The table below gives the volume per atom, effective hole mass, effective electron mass and minimum direct gap of 6 crystals that contain silicon, as calculated with BLYP in VASP.

| crystal | volume per atom (Å³) | hole mass (mₑ) | electron mass (mₑ) | minimum direct gap (eV) |
|---|---|---|---|---|
| TiSiC2 (R3m) | 12.202 | 1.49 | 0.73 | 1.39 |
| Si3SnO8 (Immm) | 9.420 | 1.48 | 0.33 | 3.03 |
| TiSiC2 (P-4m2) | 12.229 | 1.28 | 0.53 | 0.47 |
| ZrSiC2 (R3m) | 13.944 | 0.82 | 0.51 | 1.11 |
| Zr3Si3N8 (R-3m) | 11.436 | 0.66 | 0.55 | 1.63 |
| GeSiC2 (R3m) | 11.796 | 0.42 | 0.34 | 2.97 |

The values of volume per atom lie between 9.420 Å³, found for Si3SnO8, and 13.944 Å³, found for ZrSiC2. The volume per atom generally decreases as the minimum direct gap increases. Where the minimum direct gap is larger, the volume per atom is for the most part smaller. Compare ZrSiC2 and TiSiC2 (P-4m2): the minimum direct gap is larger for ZrSiC2 (1.11 eV against 0.47 eV), whereas the volume per atom of ZrSiC2 is larger (13.944 Å³ against 12.229 Å³). This does not follow the tendency.